## Minimum optical phonon frequency, density and formation energy of crystals that contain oxygen

The minimum optical phonon frequency, density and formation energy below are computed values. We got them with SevenNet-l3i5+D3(BJ) in SevenNet 0.13.0, for 16 crystals that contain oxygen.

| crystal | structure | min. optical phonon at Γ (cm⁻¹) | density (g/cm³) | formation energy (eV/atom) |
|---|---|---|---|---|
| Sc3InO6 | R3 | 157 | 4.756 | -3.10 |
| Hf2SiGeO8 | I-4 | 133 | 8.055 | -2.94 |
| TiC3O8 | C2 | 129 | 3.220 | -1.37 |
| CsLiTaNbO6 | R3m | 93 | 6.180 | -2.42 |
| ScBiO4 | I-4 | 89 | 3.105 | -1.60 |
| Y2HfTiO7 | Cm | 83 | 5.004 | -3.44 |
| LaScTa2O8 | P2 | 53 | 7.245 | -3.22 |
| MgZnGe2O6 | Pmc2_1 | 52 | 5.818 | -1.85 |
| NaCaBO3 | C2/c | -51 | 2.770 | -2.61 |
| Ca2TiSiO6 | P4/mmm | -55 | 4.019 | -3.05 |
| Sc2AlInO6 | P-6m2 | -77 | 4.608 | -2.88 |
| ZrSnPb2O6 | Pmm2 | -94 | 8.266 | -1.98 |
| ScTaO4 | P-4m2 | -137 | 7.642 | -3.09 |
| CaZrAl2O6 | R32 | -183 | 4.752 | -3.14 |
| LaScZnO4 | I4mm | -193 | 5.929 | -2.64 |
| LaScAl2O6 | R32 | -194 | 5.400 | -3.30 |

Which crystal has the highest density? That's ZrSnPb2O6, at 8.266 g/cm³. The lowest belongs to NaCaBO3, at 2.770 g/cm³. The density doesn't tell you much about the formation energy here. They aren't related in any clear way. Split the table. The 3 crystals that contain tantalum have a mean density of 7.022 g/cm³. The others have 5.054 g/cm³.

Let's read the phonon table. Any frequency below zero is an imaginary frequency. When one shows up, this form of the structure is not stable. Keep this in mind: some of these crystals exist only on paper. Calculations of this kind do not show which ones can be made.